Using VASP and the PBEsol method, we computed the band gap, ionisation energy and electron affinity for 17 films that contain aluminium, and the table gathers them in one place.

| crystal | crystal structure | film | band gap (eV) | ionisation energy (eV) | electron affinity (eV) |
|---|---|---|---|---|---|
| AlIn2SbP2(010) | Imm2 | 8.5 Å | 0.6 | 4.660 | 4.109 |
| AlGa2As3(11-20) | P3m1 | 6.0 Å | 0.2 | 5.138 | 4.956 |
| AlGaIn2P4(010) | Cm | 4.0 Å | 1.9 | 5.737 | 3.804 |
| AlInP2(110) | I-42d | 8.0 Å | 1.4 | 5.551 | 4.152 |
| GaAlP2(010) | Pmc2_1 | 6.7 Å | 1.7 | 5.516 | 3.833 |
| GaAlN2(010) | Pmc2_1 | 10.9 Å | 2.3 | 5.888 | 3.605 |
| LaAlO3(11-20) | R-3c | 8.0 Å | 3.8 | 6.231 | 2.448 |
| YAlN2(11-20) | R-3m | 8.0 Å | 0.8 | 3.165 | 2.361 |
| ScAlN2(11-20) | P3m1 | 10.0 Å | 2.2 | 4.314 | 2.084 |
| Al2O3(010) | Pbcn | 4.8 Å | 2.4 | 6.266 | 3.876 |
| AlGaPN(11-20) | R3m | 6.9 Å | 0.6 | 4.820 | 4.185 |
| AlInAsP(010) | Pm | 14.3 Å | 0.8 | 5.242 | 4.401 |
| Al2GaIn2P5(11-20) | R3m | 6.0 Å | 0.5 | 5.464 | 4.946 |
| NbAlO4(001) | C2/m | 12.3 Å | 3.3 | 6.900 | 3.603 |
| TaAlO4(010) | Pbcn | 16.9 Å | 3.2 | 7.106 | 3.876 |
| Al2GaP3(11-20) | P3m1 | 7.7 Å | 1.2 | 5.641 | 4.403 |
| Sc2AlGaN4(110) | P4/mmm | 6.5 Å | 0.3 | 3.830 | 3.548 |

The ionisation energy ranges from 3.165 eV for YAlN2(11-20) up to 7.106 eV for TaAlO4(010). There is a general tendency in the table for a larger band gap to go along with a higher ionisation energy. Compare YAlN2(11-20) and AlGa2As3(11-20): the band gap is larger for YAlN2(11-20) (0.8 eV, against 0.2 eV), while the ionisation energy is lower (3.165 eV, against 5.138 eV). If we separate the 4 crystals that contain oxygen from the rest, the mean ionisation energy comes to 6.626 eV for that group and 4.997 eV for the others.